### Mean nearest-neighbour distance and electronic permittivity for a set of crystals of space group I-4

Calculations with PBEsol in VASP gave the mean nearest-neighbour distance and electronic permittivity of 8 crystals of space group I-4, which are listed in the table.

| crystal | mean nearest-neighbour distance (Å) | electronic relative permittivity |
|---|---|---|
| ZrHfTi2O8 | 1.894 | 6.0 |
| Ca2SiGeN4 | 1.936 | 5.4 |
| ZnAlCdAgS4 | 2.334 | 6.2 |
| YAl2InN4 | 1.981 | 6.2 |
| AlPO4 | 1.568 | 2.2 |
| Si5SnN8 | 1.757 | 5.1 |
| Zr2GeSnO8 | 1.929 | 5.1 |
| BaSrZrTiO6 | 2.134 | 5.5 |

Where the electronic permittivity was higher, the mean nearest-neighbour distance was mostly larger too. ZrHfTi2O8 and Ca2SiGeN4 did not fit this. The electronic permittivity of ZrHfTi2O8 was higher (6.0 against 5.4), but its mean nearest-neighbour distance, 1.894 Å, was smaller than the 1.936 Å of Ca2SiGeN4.